The table lists the band gap, ionisation energy and electron affinity of 10 films that contain bismuth, calculated with PBE in VASP 6.6.1. All structures were taken from an earlier relaxation with PBEsol.

| crystal | crystal structure | film | band gap (eV) | ionisation energy (eV) | electron affinity (eV) |
|---|---|---|---|---|---|
| Li2NbBiO6(11-20) | R-3 | 7.8 Å | 1.081 | 6.982 | 5.90 |
| Bi2O3(001) | Pccn | 5.6 Å | 1.581 | 6.468 | 4.89 |
| AuBiO3(010) | Ama2 | 19.8 Å | 0.724 | 5.355 | 4.63 |
| TaBiO4(110) | I4_1/amd | 5.3 Å | 3.218 | 7.433 | 4.21 |
| Al2BiAs(11-20) | P3m1 | 8.5 Å | 0.992 | 4.705 | 3.71 |
| AgBiS2(11-20) | R-3m | 4.0 Å | 1.330 | 4.679 | 3.35 |
| Bi2TeO2(101) | I4/mmm | 7.6 Å | 0.990 | 4.070 | 3.08 |
| BaSrBiCl(110) | P4/mmm | 13.2 Å | 0.277 | 3.225 | 2.95 |
| BaBiBrO2(100) | I4mm | 8.1 Å | 2.120 | 4.844 | 2.72 |
| KBiS2(11-20) | R-3m | 12.3 Å | 1.846 | 4.433 | 2.59 |

For most crystals, the larger the electron affinity, the higher the ionisation energy. Bi2O3(001) and TaBiO4(110) go against this. Bi2O3(001) has the larger electron affinity (4.89 eV against 4.21 eV), yet its ionisation energy, 6.468 eV, is lower than that of TaBiO4(110), 7.433 eV. AgBiS2(11-20) and BaBiBrO2(100) also run against the trend. The electron affinity of AgBiS2(11-20) is larger (3.35 eV against 2.72 eV), but the ionisation energy of AgBiS2(11-20), 4.679 eV, is lower than the 4.844 eV found for BaBiBrO2(100).